We run PBE calculations in SIESTA on 13 crystals of space group R3m and collect their volume per atom and formation energy in the table below. Unlike the other columns, the mean atomic mass follows from the formula rather than from the calculations.

```
crystal     mean atomic mass (u)  volume per atom (Å³)  formation energy (eV/atom)
InGaZnO4                    44.8                12.270                       −1.63
ZrTaCN                      74.5                11.786                       −1.26
Sc2GaPt8Sb                 153.5                18.010                       −0.59
Zn4Te2SeS                   78.5                25.280                       −0.51
Cd2TeSe                    107.8                33.105                       −0.50
Ti2Mo2C3                    46.2                11.502                       −0.41
TaNb2WP4                    84.3                16.544                       −0.36
HfWMoC2                     96.5                12.787                       −0.23
In5Sb2As2P                  99.8                31.949                       −0.16
GaIn3Sb4                   112.7                35.202                       −0.12
Cu4AgPdSn2                  88.2                15.995                        0.00
Hf3GeSnC3                   95.4                18.321                        0.09
Hf3TaNbMn                  144.0                19.227                        0.17
```

When the volume per atom goes up, the mean atomic mass mostly goes up with it. One exception shows up with Zn4Te2SeS and HfWMoC2: Zn4Te2SeS has the larger volume per atom (25.280 Å³ against 12.787 Å³), and still its mean atomic mass is lower, 78.5 u against 96.5 u. In5Sb2As2P and Sc2GaPt8Sb break the pattern too: In5Sb2As2P has the larger volume per atom (31.949 Å³ against 18.010 Å³), yet its mean atomic mass is lower, 99.8 u against 153.5 u. Averaging the volume per atom over the 3 crystals that contain antimony gives 28.387 Å³. Over the remaining crystals it gives 17.682 Å³.